Calculated electron affinity, surface energy, ionisation energy and minimum direct gap of films with (001) faces

The electron affinity, surface energy, ionisation energy and minimum direct gap of the 12 films with (001) faces in the following table are calculated values, obtained with PBE as implemented in GPAW.

| crystal | crystal structure | film | electron affinity (eV) | surface energy (J/m²) | ionisation energy (eV) | minimum direct gap (eV) |
|---|---|---|---|---|---|---|
| KI(001) | rock salt | 14.4 Å | 1.9 | 0.11 | 5.718 | 3.8 |
| AlPO4(001) | P2_1 | 13.5 Å | 3.3 | 0.87 | 7.825 | 4.5 |
| CaSnO3(001) | Pnma | 5.6 Å | 3.5 | 1.02 | 5.324 | 1.9 |
| HfO2(001) | Pbca | 10.2 Å | 3.6 | 1.61 | 7.242 | 3.7 |
| SrMoO4(001) | I4_1/a | 9.1 Å | 3.6 | 0.38 | 7.194 | 3.6 |
| Bi2Se3(001) | Pnma | 11.4 Å | 4.2 | 0.18 | 5.521 | 1.4 |
| AgCl(001) | rock salt | 5.6 Å | 4.4 | 0.11 | 5.815 | 2.3 |
| SiO2(001) | P4_32_12 | 8.8 Å | 4.5 | 1.87 | 8.096 | 3.7 |
| CoSbS(001) | P2_13 | 11.7 Å | 4.5 | 0.85 | 4.704 | 0.2 |
| RuP4(001) | P-1 | 11.7 Å | 4.7 | 1.39 | 4.964 | 0.3 |
| Ag2CO3(001) | P2_1/m | 15.0 Å | 5.3 | 0.31 | 6.072 | 0.9 |
| GeSnO4(001) | P2_1/c | 9.9 Å | 6.9 | 1.21 | 7.549 | 0.7 |

There is a general tendency for the minimum direct gap to be smaller in crystals whose electron affinity is larger. This is not without exceptions. SiO2(001), whose electron affinity of 4.5 eV is larger than that of CaSnO3(001) (3.5 eV), has a minimum direct gap of 3.7 eV, which is larger than the 1.9 eV of CaSnO3(001). The comparison of Ag2CO3(001) with CoSbS(001) yields an exception too, because the electron affinity of Ag2CO3(001) is larger (5.3 eV against 4.5 eV) and yet its minimum direct gap is larger, 0.9 eV as opposed to 0.2 eV for CoSbS(001). At one end of the range stands AlPO4(001), whose minimum direct gap of 4.5 eV is the largest in the table, and at the other end CoSbS(001), with 0.2 eV.